Calculated with r2SCAN in VASP 6.6.1, the minimum direct gaps of 14 crystals of space group P-3m1 that contain oxygen are summarized in the following table. All calculations were performed on structures relaxed beforehand with PBEsol. Only the mean atomic mass is derived from the formula, not from the calculations.

```
crystal,mean atomic mass (u),minimum direct gap (eV)
In2O3,55.53,1.3
Ce2HfO6,61.64,2.0
Hf2TiO6,55.65,2.4
LaIn2BiO6,67.35,2.9
LaAl2BiO6,49.78,3.0
TiSnO4,38.43,3.1
Sr3SO2,54.49,3.1
Ba3Hf2TiO9,64.06,3.3
Al2GaInO6,33.45,3.5
Sr3Hf2PbO9,64.74,4.0
Zr2HfO6,50.77,4.3
YbYAl2O6,41.19,4.8
Lu2O3,79.59,5.1
LuYO3,62.37,5.2
```

Of all entries, LuYO3 has the largest minimum direct gap (5.2 eV) and In2O3 the smallest (1.3 eV). No clear relation between mean atomic mass and minimum direct gap is apparent in this table.

Not all of these crystals are necessarily accessible, since calculations of this kind do not address whether they can be made, and some exist only on paper.